VASP calculations with rSCAN supplied the shear modulus, bulk modulus, elastic constant C11 and longitudinal speed of sound of the 11 elemental crystals tabulated below.

```json
[
  {"crystal": "Re (fcc)", "shear modulus (GPa)": 185.1, "bulk modulus (GPa)": 395, "C11 (GPa)": 585.5, "longitudinal speed of sound (km/s)": 5.530},
  {"crystal": "Ge (diamond)", "shear modulus (GPa)": 54.9, "bulk modulus (GPa)": 73, "C11 (GPa)": 127.3, "longitudinal speed of sound (km/s)": 5.274},
  {"crystal": "Au (fcc)", "shear modulus (GPa)": 21.0, "bulk modulus (GPa)": 156, "C11 (GPa)": 172.3, "longitudinal speed of sound (km/s)": 3.137},
  {"crystal": "Ru (fcc)", "shear modulus (GPa)": 192.6, "bulk modulus (GPa)": 333, "C11 (GPa)": 502.9, "longitudinal speed of sound (km/s)": 6.906},
  {"crystal": "Rh (fcc)", "shear modulus (GPa)": 163.0, "bulk modulus (GPa)": 283, "C11 (GPa)": 445.7, "longitudinal speed of sound (km/s)": 6.340},
  {"crystal": "Si (diamond)", "shear modulus (GPa)": 69.8, "bulk modulus (GPa)": 97, "C11 (GPa)": 169.2, "longitudinal speed of sound (km/s)": 9.050},
  {"crystal": "Ag (fcc)", "shear modulus (GPa)": 30.9, "bulk modulus (GPa)": 106, "C11 (GPa)": 127.6, "longitudinal speed of sound (km/s)": 3.761},
  {"crystal": "Sn (diamond)", "shear modulus (GPa)": 24.9, "bulk modulus (GPa)": 43, "C11 (GPa)": 66.2, "longitudinal speed of sound (km/s)": 3.693},
  {"crystal": "Ir (fcc)", "shear modulus (GPa)": 235.0, "bulk modulus (GPa)": 376, "C11 (GPa)": 626.2, "longitudinal speed of sound (km/s)": 5.559},
  {"crystal": "C (diamond)", "shear modulus (GPa)": 554.3, "bulk modulus (GPa)": 456, "C11 (GPa)": 1123.1, "longitudinal speed of sound (km/s)": 18.351},
  {"crystal": "Pd (fcc)", "shear modulus (GPa)": 42.5, "bulk modulus (GPa)": 189, "C11 (GPa)": 218.0, "longitudinal speed of sound (km/s)": 4.549}
]
```

The longitudinal speed of sound ranges from 3.137 km/s for Au to 18.351 km/s for C. The shear modulus and the longitudinal speed of sound mostly rise together in this table. Ir runs against this tendency: its shear modulus of 235.0 GPa is higher than that of Si (69.8 GPa), yet its longitudinal speed of sound, 5.559 km/s, is lower than the 9.050 km/s of Si. A mean longitudinal speed of sound of 9.092 km/s holds for the 4 crystals that have the diamond structure. For the remaining crystals it is 5.112 km/s.